Using VASP 6.6.1 with LDA, the surface energy and density of states near the Fermi level of 6 films with (10-11) faces were calculated, and they are listed in the following table.

\begin{tabular}{lrrrr}
\hline
crystal & crystal structure & film & surface energy (J/m²) & DOS within 0.2 eV of the Fermi level (states/eV per atom) \\
\hline
Co2PdSi6(10-11) & P-3m1 & 9.3 Å & 1.43 & 0.4 \\
AlNi(10-11) & P6/mmm & 10.5 Å & 2.60 & 0.5 \\
CuPt(10-11) & R-3m & 9.2 Å & 2.17 & 0.8 \\
Mo2N(10-11) & R-3m & 12.2 Å & 2.77 & 0.6 \\
RhPb(10-11) & P6/mmm & 4.3 Å & 1.20 & 0.7 \\
Cu4Au(10-11) & R-3m & 6.9 Å & 1.54 & 0.3 \\
\hline
\end{tabular}

The density of states near the Fermi level ranges from 0.3 states/eV per atom for Cu4Au(10-11) to 0.8 states/eV per atom for CuPt(10-11). For these crystals, knowing the surface energy says little about the density of states near the Fermi level.